The table lists the minimum direct gap, electron affinity and ionisation energy of 6 films with (110) faces, all calculated with PBE+D3 in GPAW. The crystal structures had been relaxed with r2SCAN before these calculations.

| crystal | crystal structure | film | minimum direct gap (eV) | electron affinity (eV) | ionisation energy (eV) |
|---|---|---|---|---|---|
| SiGeO4(110) | C222_1 | 14.9 Å | 4.36 | 3.9 | 8.181 |
| SiO2(110) | rutile | 11.9 Å | 3.97 | 3.9 | 7.822 |
| AlN(110) | zinc blende | 6.2 Å | 2.75 | 3.1 | 5.678 |
| AgGaS2(110) | I-42d | 8.2 Å | 1.83 | 4.2 | 5.959 |
| InAs(110) | zinc blende | 12.9 Å | 0.63 | 4.1 | 4.746 |
| MgSnAs2(110) | I-42d | 6.5 Å | 0.61 | 4.6 | 5.079 |

In most pairs of crystals, the one with the larger minimum direct gap has the smaller electron affinity. SiGeO4(110) and AlN(110) go against this tendency. SiGeO4(110) has the larger minimum direct gap (4.36 eV against 2.75 eV), yet its electron affinity, 3.9 eV, is larger than that of AlN(110), 3.1 eV.